# Calculated linear thermal expansion coefficient at 300 K and shear modulus of crystals of space group Pm-3m

The values below are calculated, not measured. They give the linear thermal expansion coefficient at 300 K and shear modulus of 10 crystals of space group Pm-3m, from PET-OMAD-S runs in UPET.

```
crystal   linear thermal expansion at 300 K (×10⁻⁶/K)  shear modulus (GPa)
Rb4ICl3                                         44.90                 7.36
CsRb3F4                                         34.92                13.50
Mg8Ge3Sn                                        18.04                31.61
Ba4TeSe3                                        16.21                19.09
SrCa3S4                                         15.11                37.73
CaCd3O4                                         12.34                57.33
Sc3InO                                          10.85                60.30
Sc3InN4                                          9.03               136.85
Y3TlC                                            7.81                63.61
ZrTi3N4                                          7.34               147.76
```

The table shows a trend. When the linear thermal expansion coefficient at 300 K is larger, the shear modulus is mostly lower. Among the departures from this tendency is Mg8Ge3Sn. Its linear thermal expansion coefficient at 300 K of 18.04 ×10⁻⁶/K exceeds the 16.21 ×10⁻⁶/K of Ba4TeSe3, whereas its shear modulus (31.61 GPa) is higher than the 19.09 GPa found for Ba4TeSe3. Of all crystals here, Rb4ICl3 has the largest linear thermal expansion coefficient at 300 K. Its value is 44.90 ×10⁻⁶/K. The smallest linear thermal expansion coefficient at 300 K belongs to ZrTi3N4, with 7.34 ×10⁻⁶/K.